**Calculated values of effective electron mass, band gap and density across crystals that contain oxygen**

The table below lists the effective electron mass, band gap and density of 7 crystals that contain oxygen, calculated with PBEsol in VASP.

| crystal | structure | electron mass (mₑ) | band gap (eV) | density (g/cm³) |
|---|---|---|---|---|
| ZrSi3Ge2O12 | P1 | 0.60 | 4.29 | 3.3 |
| NbAlO4 | P2_1 | 2.49 | 2.56 | 5.2 |
| Ca2HfGeO6 | P4/mmm | 0.35 | 2.43 | 5.9 |
| Na2NbBiO6 | R-3 | 0.50 | 1.14 | 5.9 |
| K3Ta2NbO9 | P4/mmm | 0.40 | 1.57 | 6.2 |
| LaScAlBiO6 | P4_2/m | 0.42 | 2.22 | 7.3 |
| NaLaAu4O8 | I-4 | 1.66 | 1.55 | 9.6 |

The band gap and the density broadly move in opposite directions: crystals with a larger band gap mostly show a lower density. LaScAlBiO6 and Na2NbBiO6 go against this tendency. LaScAlBiO6 has the larger band gap (2.22 eV against 1.14 eV), yet its density is higher (7.3 g/cm³ against 5.9 g/cm³). At 9.6 g/cm³, the density of NaLaAu4O8 is the highest in the set. At the other end, ZrSi3Ge2O12 has a density of 3.3 g/cm³.